## Table: band gaps of crystals that contain yttrium

For 11 crystals that contain yttrium, the band gaps were calculated with PBEsol using SIESTA, and the results are collected in the table below. Before these calculations, all structures were relaxed using PBE. The mean atomic mass is not a result of the calculations. It follows directly from the chemical formula.

| crystal | structure | mean atomic mass (u) | band gap (eV) |
|---|---|---|---|
| YNi | Pnma | 73.80 | 0.0 |
| La3YO6 | P3m1 | 60.16 | 3.8 |
| YTaO4 | P2/c | 55.64 | 3.9 |
| Y4NbBi2SbO14 | C2/m | 55.10 | 2.1 |
| Y2HfO5 | Cmcm | 54.54 | 4.2 |
| LaYNi2S6 | P4/mmm | 53.76 | 0.0 |
| LaYSc2O6 | P4/mmm | 41.37 | 2.5 |
| Y3AlO6 | Cm | 38.97 | 3.2 |
| YAlGaN3 | Imm2 | 37.94 | 1.3 |
| LaYAl2O6 | P4/mmm | 37.78 | 3.0 |
| YTiO3 | Pnma | 36.95 | 0.0 |

Compare Y4NbBi2SbO14 and Y2HfO5. Their mean atomic masses are close, 55.10 u and 54.54 u, yet their band gaps are not: 2.1 eV for Y4NbBi2SbO14 against 4.2 eV for Y2HfO5. The mean atomic mass and the band gap do not appear to be related in any clear way for these crystals. The mean band gap is 2.8 eV among the 8 crystals that contain oxygen and 0.4 eV among the remainder.

Bear in mind that these calculations say nothing about whether every crystal here can be synthesised. Some are known only as computed structures.